Listed below are 16 crystals of four elements together with their extinction coefficient at 589 nm, extinction coefficient at 193 nm, band gap and formation energy. These values were obtained from PBEsol calculations in GPAW 26.7.0.

| crystal | structure | extinction coefficient at 589 nm | extinction coefficient at 193 nm | band gap (eV) | formation energy (eV/atom) |
|---|---|---|---|---|---|
| LaYAl2O6 | P4/mmm | 0.00 | 1.018 | 3.09 | -3.32 |
| Ba2BiSbO6 | R-3 | 0.00 | 1.153 | 1.81 | -2.11 |
| K3NaH4S4 | P1 | 0.00 | 0.926 | 3.00 | -0.74 |
| CuCSN | P6_3mc | 0.00 | 0.713 | 1.89 | 0.17 |
| Ba3AsPS8 | P3m1 | 0.11 | 1.946 | 1.00 | -1.21 |
| NbSnPb2O6 | P4/mmm | 0.24 | 1.753 | 0.00 | -1.73 |
| CuTeCN | P6_3mc | 0.27 | 1.407 | 1.38 | 0.39 |
| ZnCu2GeSe4 | I-42m | 0.67 | 2.180 | 0.00 | -0.34 |
| CaMg2AsN | P4/mmm | 0.88 | 1.825 | 0.00 | -0.89 |
| CdCu2SiTe4 | Ama2 | 1.00 | 2.238 | 0.22 | -0.12 |
| Cu2HgSnSe4 | I-42m | 1.28 | 1.958 | 0.00 | -0.27 |
| Ba2Cu2AsP | P-6m2 | 1.95 | 1.695 | 0.00 | -0.76 |
| ZnBePb2As4 | I-42m | 2.06 | 2.202 | 0.00 | 0.01 |
| Mg2Cu2AsP | P-6m2 | 2.46 | 2.285 | 0.00 | -0.35 |
| ZnCdW2Se8 | P2 | 2.69 | 1.828 | 0.00 | -0.19 |
| Lu5YAl2N2 | I4/mmm | 3.51 | 1.716 | 0.00 | -0.99 |

The band gap tends to decrease as the extinction coefficient at 589 nm increases. Crystals whose extinction coefficient at 589 nm is higher mostly show a smaller band gap. The tendency is not followed by CdCu2SiTe4 and NbSnPb2O6. Here CdCu2SiTe4 has the higher extinction coefficient at 589 nm, 1.00 compared with 0.24, while its band gap of 0.22 eV is larger than the value of 0.00 eV for NbSnPb2O6. For the 3 crystals in the table that contain sulfur, the mean extinction coefficient at 589 nm amounts to 0.04. The remaining crystals average 1.31.

Not every crystal considered here is necessarily one that can be made. Calculations of this kind do not decide that, and some of the crystals exist only on paper.